Values of ionisation energy, minimum direct gap and electron affinity across films that contain tellurium

What follows are 8 films that contain tellurium with their ionisation energy, minimum direct gap and electron affinity. Every value comes from our own PBEsol+D3 calculations in GPAW 26.7.0. We did not relax the structures again here. They come from an earlier relaxation with r2SCAN.

```
crystal            crystal structure    film  ionisation energy (eV)  minimum direct gap (eV)  electron affinity (eV)
Cs2TeCl6(111)                  Fm-3m  18.1 Å                    6.09                     2.74                     3.4
MgTe(10-10)                 wurtzite  11.9 Å                    5.83                     2.42                     3.4
BeCd4Te3Se2(010)                  Cm   4.3 Å                    5.64                     2.34                     3.3
ZnHgTeS(11-20)                  P3m1   8.6 Å                    5.58                     1.21                     4.4
MgCd2Te2Se(11-20)               P3m1   8.9 Å                    5.57                     1.72                     3.8
ZnHgTeSe(11-20)                  R3m   4.3 Å                    5.42                     1.95                     3.5
Mg5Te3Se2(100)                  C2/m   9.2 Å                    5.23                     1.56                     3.7
HgZnTe2(11-20)                   R3m  11.1 Å                    5.07                     0.89                     4.2
```

Of all the entries, Cs2TeCl6(111) has the largest minimum direct gap, at 2.74 eV, and HgZnTe2(11-20) has the smallest, at 0.89 eV. Crystals with a larger electron affinity tend to have a smaller minimum direct gap, though this is a tendency and not a strict rule. An exception to watch for is Cs2TeCl6(111). Its electron affinity of 3.4 eV is above the 3.3 eV of BeCd4Te3Se2(010), and still its minimum direct gap (2.74 eV) is larger than that of BeCd4Te3Se2(010) (2.34 eV).